# Point defects in crystals that contain tellurium: maximum shift of a host atom and outward shift of the neighbours

Calculated values of the maximum shift of a host atom and outward shift of the neighbours for 13 point defects in crystals that contain tellurium are collected in the table. The calculations used PBE+D3(BJ) in VASP 6.6.1.

```json
[
  {"crystal": "ScBi2SbTe6", "crystal structure": "R3m", "defect": "Bi-on-Te antisite (site 1 of 6), cell of 30 atoms", "max. shift of a host atom (Å)": 0.09, "mean outward shift of neighbours (Å)": -0.08},
  {"crystal": "PbBi4Te7", "crystal structure": "P-3m1", "defect": "Pb-on-Bi antisite (site 1 of 2), cell of 36 atoms", "max. shift of a host atom (Å)": 0.05, "mean outward shift of neighbours (Å)": 0.05},
  {"crystal": "Sb4Te3Se3", "crystal structure": "Cm", "defect": "Sb vacancy (site 1 of 4), cell of 29 atoms", "max. shift of a host atom (Å)": 0.17, "mean outward shift of neighbours (Å)": -0.06},
  {"crystal": "GaInTeSe", "crystal structure": "R3m", "defect": "Te-on-In antisite, +1% biaxial strain in the (0001) plane, cell of 28 atoms", "max. shift of a host atom (Å)": 0.46, "mean outward shift of neighbours (Å)": 0.12},
  {"crystal": "Bi2Sb2Te5Se", "crystal structure": "R3m", "defect": "Bi vacancy (site 1 of 2), cell of 29 atoms", "max. shift of a host atom (Å)": 0.21, "mean outward shift of neighbours (Å)": -0.10},
  {"crystal": "Sb4Te5Se", "crystal structure": "R-3m", "defect": "Te vacancy (site 1 of 3), cell of 29 atoms", "max. shift of a host atom (Å)": 0.26, "mean outward shift of neighbours (Å)": -0.16},
  {"crystal": "Pt2Te3", "crystal structure": "R-3m", "defect": "Te-on-Pt antisite (next to 3 Pt and 3 Te), cell of 30 atoms", "max. shift of a host atom (Å)": 0.30, "mean outward shift of neighbours (Å)": 0.18},
  {"crystal": "HfTeS", "crystal structure": "P-6m2", "defect": "Te vacancy, cell of 23 atoms", "max. shift of a host atom (Å)": 0.47, "mean outward shift of neighbours (Å)": 0.27},
  {"crystal": "Sb6Te5Se4", "crystal structure": "Cm", "defect": "Te-on-Se antisite (site 2 of 4), cell of 30 atoms", "max. shift of a host atom (Å)": 0.14, "mean outward shift of neighbours (Å)": 0.09},
  {"crystal": "Pt3TeSe5", "crystal structure": "P3m1", "defect": "Se vacancy (site 4 of 5), cell of 35 atoms", "max. shift of a host atom (Å)": 0.24, "mean outward shift of neighbours (Å)": 0.04},
  {"crystal": "Ga4TeSeS2", "crystal structure": "P3m1", "defect": "S vacancy (site 1 of 2), cell of 31 atoms", "max. shift of a host atom (Å)": 0.13, "mean outward shift of neighbours (Å)": -0.13},
  {"crystal": "Sb2TeSe2", "crystal structure": "R3m", "defect": "Te vacancy, +3% biaxial strain in the (0001) plane, cell of 34 atoms", "max. shift of a host atom (Å)": 0.17, "mean outward shift of neighbours (Å)": -0.12},
  {"crystal": "GaIn3TeSe3", "crystal structure": "P3m1", "defect": "Ga-on-Te antisite, cell of 32 atoms", "max. shift of a host atom (Å)": 0.36, "mean outward shift of neighbours (Å)": -0.35}
]
```

Comparing the outward shift of the neighbours with the maximum shift of a host atom does not reveal any clear pattern here. The 9 crystals that contain selenium have a mean outward shift of the neighbours of −0.07 Å. For the others, the mean is 0.11 Å.